**Computed volume per atom and net spin moment per atom of crystals that contain gold**

The values of volume per atom and net spin moment per atom shown here for 9 crystals that contain gold come from LDA calculations carried out in VASP.

```
crystal     structure  volume per atom (Å³)  net moment per atom (μB)
Mn2NiAuO4        Pmmm                  10.2                       1.1
VAuC2O6           R-3                  10.2                       0.2
TiMn2AuO4        Pmmm                  11.2                       1.2
CrAuO2           C2/m                  11.2                       0.0
LiCdCo4Au2       Pmmm                  13.2                       0.8
CoAu6Si        P4/mmm                  15.7                       0.0
TiZnAu6        P4/mmm                  16.2                       0.0
Co3Au3Sn2         R3m                  16.3                       0.4
GdAu        CsCl type                  22.3                       3.5
```

Of the crystals in the table, 4 contain oxygen. Their mean volume per atom is 10.7 Å³, while that of the others is 16.7 Å³. Set against each other, the net spin moment per atom and the volume per atom of these crystals show no clear connection.